## Results for crystals that contain oxygen: maximum zone-centre phonon frequency without LO shift, elastic constant C33, shear modulus and Debye temperature

The maximum zone-centre phonon frequency without LO shift, elastic constant C33, shear modulus and Debye temperature of 12 crystals that contain oxygen were computed at the MACE-MPA-0 level with MACE. The table below collects the results.

```
crystal              max. phonon at Γ, no LO shift (cm⁻¹)  C33 (GPa)  shear modulus (GPa)  elastic Debye temperature (K)
SiGeSn2O8 (I-4)                                    822.34      196.8                   49                          432.2
Li2TaSbO6 (P4/m)                                   822.89      397.1                   97                          591.6
YPbPO (P4/mmm)                                     271.56      169.8                   39                          287.0
Hf6CO (P312)                                       450.60      254.2                   62                          281.1
Sc3InO6 (R-3)                                      667.04      237.3                   76                          580.5
CdCoO2 (R3m)                                       513.21      197.3                   22                          265.9
SmTiSO2 (P4/mmm)                                   419.29      199.8                   52                          403.9
BaSrTa2O6 (P4/mmm)                                 567.99      320.3                   71                          409.2
Sr2TiIrO6 (P4/mmm)                                 722.39      278.0                   74                          475.1
Ba2SrRu3O9 (P4/mmm)                                592.92      226.8                   60                          418.4
LuY3O6 (R3)                                        571.61      183.5                   64                          440.9
HfGeO4 (I4_1md)                                    797.76      423.8                   93                          511.9
```

At 591.6 K, Li2TaSbO6 showed the highest Debye temperature of the table. CdCoO2 showed the lowest Debye temperature, at 265.9 K. As a tendency, the Debye temperature was higher for crystals with a higher shear modulus. Against this tendency, the Debye temperature of Hf6CO (281.1 K) was lower than that of SiGeSn2O8 (432.2 K), even though its shear modulus was higher (62 GPa against 49 GPa).